## Crystals of space group Cmmm that contain nitrogen and their density of states near the Fermi level, lattice parameter b and lattice parameter c

The table below lists the density of states near the Fermi level, lattice parameter b and lattice parameter c of 15 crystals of space group Cmmm that contain nitrogen. All values were calculated with r2SCAN in the unnamed code.

| crystal | DOS within 0.2 eV of the Fermi level (states/eV per atom) | b (Å) | c (Å) |
|---|---|---|---|
| Y3HfN4 | 0.14 | 9.5653 | 3.37 |
| ZrHfTi2N4 | 0.41 | 8.8256 | 3.13 |
| Y3ZrN4 | 0.14 | 9.5982 | 3.39 |
| Zr3NbN4 | 0.38 | 9.0783 | 3.22 |
| Ti2NbVN4 | 0.50 | 8.5120 | 3.01 |
| ZrHfNb2N4 | 0.43 | 8.9786 | 3.17 |
| ZrHf2N | 0.42 | 9.0796 | 3.20 |
| HfW2N | 0.66 | 8.2085 | 3.09 |
| HfTi2N | 0.41 | 8.4587 | 3.05 |
| Y3TiN4 | 0.20 | 9.4174 | 3.34 |
| Ti2NbMoN4 | 0.47 | 8.6038 | 3.06 |
| Zr3TiN4 | 0.39 | 9.0187 | 3.19 |
| Hf2TaN | 0.40 | 8.9039 | 3.07 |
| Hf4CN3 | 0.26 | 9.1083 | 3.22 |
| ZrHf2WN4 | 0.31 | 8.9823 | 3.19 |

Among the crystals in the table, 3 contain yttrium. Their mean density of states near the Fermi level was 0.16 states/eV per atom, while that of the others was 0.42 states/eV per atom. Crystals with a larger lattice parameter b generally had a lower density of states near the Fermi level. An exception to this tendency was ZrHf2N: its lattice parameter b was larger than that of Hf2TaN (9.0796 Å against 8.9039 Å), yet its density of states near the Fermi level was higher (0.42 states/eV per atom against 0.40 states/eV per atom). Another exception involved ZrHfNb2N4 and HfTi2N. Although ZrHfNb2N4 had the larger lattice parameter b, at 8.9786 Å against 8.4587 Å for HfTi2N, its density of states near the Fermi level of 0.43 states/eV per atom was higher than the 0.41 states/eV per atom found for HfTi2N.